Here we gather the calculated Drude plasma energy, c-axis product of resistivity and mean free path and mean nearest-neighbour distance of 6 crystals of space group R3m. Every value was obtained with PBEsol using the unnamed plane-wave code.

| crystal | Drude plasma energy (eV) | c-axis product of resistivity and mean free path (×10⁻¹⁶ Ω m²) | mean nearest-neighbour distance (Å) |
|---|---|---|---|
| VWN | 4.6 | 8.8 | 2.05 |
| NbVPC | 4.2 | 14.6 | 2.20 |
| Hf2CN | 4.3 | 14.8 | 2.12 |
| Nb2AlC | 4.7 | 42.6 | 2.34 |
| Ta2AlC | 5.0 | 47.8 | 2.33 |
| Hf2InC | 3.9 | 146.8 | 2.46 |

Crystals with a larger mean nearest-neighbour distance tend to have a larger c-axis product of resistivity and mean free path as well, although this is a tendency rather than a strict rule. NbVPC and Hf2CN run against this tendency. NbVPC has the larger mean nearest-neighbour distance (2.20 Å against 2.12 Å), while its c-axis product of resistivity and mean free path of 14.6 ×10⁻¹⁶ Ω m² is smaller than the 14.8 ×10⁻¹⁶ Ω m² of Hf2CN. Hf2InC stands out with a mean nearest-neighbour distance of 2.46 Å, the largest in the table, while the mean nearest-neighbour distance of VWN, at 2.05 Å, is the smallest.